SevenNet calculations with SevenNet-l3i5 give the elastic constant C44, maximum zone-centre phonon frequency without LO shift and Young's modulus listed here for 19 crystals that contain arsenic. The mean atomic mass follows directly from the composition and was not calculated.

| crystal | structure | C44 (GPa) | max. phonon at Γ, no LO shift (cm⁻¹) | mean atomic mass (u) | Young's modulus (GPa) |
|---|---|---|---|---|---|
| Rb3As5O9 | P31m | 4.65 | 803 | 46 | 15.46 |
| Ge3Sn3As8 | R3 | 5.67 | 217 | 84 | 17.40 |
| AlInBiAs | R3m | 12.57 | 286 | 106 | 39.10 |
| GaIn3Sb2As2 | R3m | 14.96 | 214 | 101 | 43.83 |
| Al2SbAs | P-4m2 | 27.43 | 330 | 63 | 60.37 |
| In5As2P3 | R3m | 25.35 | 329 | 82 | 71.12 |
| KLi2AsO4 | I-42m | 29.57 | 748 | 24 | 71.94 |
| Ga4InAs5 | I-4m2 | 33.78 | 239 | 77 | 72.24 |
| In4AsP3 | P3m1 | 27.00 | 329 | 78 | 76.19 |
| Al5SbAs3P | R3m | 26.71 | 389 | 51 | 76.86 |
| Al6As5P | P3m1 | 28.49 | 414 | 47 | 84.48 |
| Ga5As2P3 | R3m | 31.02 | 341 | 59 | 89.72 |
| NiAs3 | Im-3 | 26.48 | 246 | 71 | 92.08 |
| Li6AsPO8 | P23 | 33.76 | 968 | 17 | 92.15 |
| AlGa4AsP4 | R3m | 32.85 | 407 | 50 | 96.20 |
| Cr3NiAs4 | P-3m1 | 64.44 | 244 | 64 | 115.63 |
| ZrAs | rock salt | 24.42 | 190 | 83 | 119.90 |
| Ni5GeAs | P4/mmm | 76.28 | 276 | 63 | 141.58 |
| Ni5SiAs | P4/mmm | 80.35 | 292 | 57 | 154.02 |

Of all crystals here, Li6AsPO8 has the highest maximum zone-centre phonon frequency without LO shift and ZrAs the lowest. The maximum zone-centre phonon frequency without LO shift and the mean atomic mass tend to move in opposite directions: a higher maximum zone-centre phonon frequency without LO shift mostly comes with a lower mean atomic mass.

Compare AlInBiAs and Ga4InAs5: the maximum zone-centre phonon frequency without LO shift is higher for AlInBiAs (286 cm⁻¹, against 239 cm⁻¹), but the mean atomic mass is higher (106 u, against 77 u). Mean maximum zone-centre phonon frequency without LO shift: 840 cm⁻¹ for the 3 crystals that contain oxygen, 296 cm⁻¹ for the rest.